Net spin moment per atom, formation energy and degree of spin polarisation near the Fermi level for a set of crystals that contain nickel

Listed are 6 crystals that contain nickel together with their net spin moment per atom, formation energy and degree of spin polarisation near the Fermi level. The values were calculated in VASP with PBEsol.

| crystal | structure | net moment per atom (μB) | formation energy (eV/atom) | degree of spin polarisation (%) |
|---|---|---|---|---|
| Ni3Pd | P4/mmm | 0.527 | 0.040 | 74.10 |
| Fe4Ni3 | Immm | 1.720 | -0.011 | 40.15 |
| Y2NiSnO6 | P4/mmm | 0.047 | -2.139 | 14.47 |
| Fe2CoNi | Heusler | 1.947 | 0.055 | 80.31 |
| FeNiAu2 | P4/mmm | 0.913 | 0.151 | 74.85 |
| Ni2Pd | P6_3/mmc | 0.516 | 0.183 | 71.82 |

In general, a higher degree of spin polarisation near the Fermi level goes together with a larger net spin moment per atom in this set, although the relation is not strict. An exception is Ni3Pd compared with Fe4Ni3: its degree of spin polarisation near the Fermi level is higher, 74.10 % against 40.15 %, yet its net spin moment per atom, 0.527 μB, is smaller than the 1.720 μB of Fe4Ni3. A mean net spin moment per atom of 1.527 μB is found for the 3 entries that contain iron, compared with 0.363 μB for the rest of the table. At the upper end of the net spin moment per atom values stands Fe2CoNi, with 1.947 μB. At the lower end stands Y2NiSnO6, with 0.047 μB.